VASP calculations at the HSE03 level were carried out for 7 point defects in crystals that contain indium, and the resulting maximum atomic spin moment and maximum gap near the Fermi level are tabulated below. The geometries used here had been relaxed with PBE.

```
crystal     crystal structure                                      defect  max. spin moment of an atom (μB)  max. gap near the Fermi level (eV)
In5As3P2                  R3m  As vacancy (site 2 of 3), cell of 29 atoms                               0.1                                0.42
InAs              zinc blende                As vacancy, cell of 31 atoms                               0.0                                0.71
AlInAs2                 P-4m2                As vacancy, cell of 31 atoms                               0.0                                1.17
AlInP2                   P3m1                  Si-doped, cell of 36 atoms                               0.1                                1.29
Ga4In2SeS5                  –           Cd-doped, sheet, cell of 36 atoms                               0.2                                1.44
Ga3InN4                  P3m1   N vacancy (site 1 of 4), cell of 31 atoms                               0.1                                1.87
AlInO3               P6_3/mmc                In vacancy, cell of 29 atoms                               0.3                                2.72
```

The maximum atomic spin moment is mostly larger where the maximum gap near the Fermi level is larger. An exception is formed by the As vacancy in AlInAs2 and the As vacancy in In5As3P2: the maximum gap near the Fermi level of the As vacancy in AlInAs2 (1.17 eV) is larger than that of the As vacancy in In5As3P2 (0.42 eV), yet its maximum atomic spin moment (0.0 μB) is smaller than that of the As vacancy in In5As3P2 (0.1 μB). The 3 crystals that contain arsenic have a mean maximum gap near the Fermi level of 0.77 eV, the others one of 1.83 eV. Among the crystals listed, the In vacancy in AlInO3 has the largest maximum gap near the Fermi level, at 2.72 eV, and the As vacancy in In5As3P2 the smallest, at 0.42 eV.